Crystals of three elements: effective hole mass and band gap

We ran LDA (VWN) calculations in FLEUR for 8 crystals of three elements. The table shows the resulting effective hole mass and band gap. Before the calculations, the structures were relaxed with PBEsol. The column with mean atomic mass needs no calculation. The formula fixes it.

```
crystal                hole mass (mₑ)  band gap (eV)  mean atomic mass (u)
LaNiSb (half-Heusler)             0.3           0.46                   106
Ag2ICl (P3m1)                     0.4           0.66                    95
Zn2TeSe (P3m1)                    0.2           0.35                    84
CdSn2Cl6 (P-31m)                  0.7           1.40                    63
LuYO3 (P3m1)                      0.8           4.14                    62
ScTaO4 (P-4m2)                    1.2           2.51                    48
GeTeO4 (Cmmm)                     0.6           0.45                    44
LiCrS2 (C2/m)                     1.3           0.49                    31
```

Across the table, the effective hole mass ranges from 0.2 mₑ for Zn2TeSe to 1.3 mₑ for LiCrS2. The effective hole mass and the mean atomic mass mostly run against each other: a larger effective hole mass usually means a lower mean atomic mass. Compare LuYO3 and GeTeO4. LuYO3 has a larger effective hole mass (0.8 mₑ, against 0.6 mₑ for GeTeO4), but a higher mean atomic mass (62 u, against 44 u).